**Results for crystals of space group Pm-3m that contain boron: maximum zone-centre phonon frequency without LO shift, longitudinal speed of sound and lattice parameter a**

Using VASP with PBEsol, we obtained the maximum zone-centre phonon frequency without LO shift, longitudinal speed of sound and lattice parameter a of 14 crystals of space group Pm-3m that contain boron, listed in the table below.

```
crystal,"max. phonon at Γ, no LO shift (cm⁻¹)",longitudinal speed of sound (km/s),a (Å)
MgNi3B,667.0,6.12,3.82
ScRh3B,606.3,6.37,4.07
YB6,1371.1,8.69,4.08
LuRh3B,566.6,5.47,4.12
CaB6,1302.3,10.36,4.13
LaB6,1292.1,8.65,4.13
YRh3B,547.6,5.92,4.15
SrB6,1225.4,9.31,4.18
CeIr3B,562.0,4.48,4.22
LaRh3B,493.9,5.29,4.22
Ti3AlB,721.6,8.34,4.23
Hf3PbB,610.3,4.15,4.57
Sc3PbB,478.7,5.50,4.63
Sc3TlB,462.9,5.21,4.63
```

YB6 reaches the highest maximum zone-centre phonon frequency without LO shift in the table (1371.1 cm⁻¹), while Sc3TlB has the lowest (462.9 cm⁻¹). The table shows a tendency for the maximum zone-centre phonon frequency without LO shift to rise along with the longitudinal speed of sound. An exception appears between Sc3PbB (longitudinal speed of sound 5.50 km/s, maximum zone-centre phonon frequency without LO shift 478.7 cm⁻¹) and Hf3PbB (longitudinal speed of sound 4.15 km/s, maximum zone-centre phonon frequency without LO shift 610.3 cm⁻¹). The longitudinal speed of sound is higher for Sc3PbB, but its maximum zone-centre phonon frequency without LO shift is lower. The series ScRh3B 606.3 cm⁻¹, YRh3B 547.6 cm⁻¹, LaRh3B 493.9 cm⁻¹ replaces one element by the next heavier one in its group. The maximum zone-centre phonon frequency without LO shift drops each time.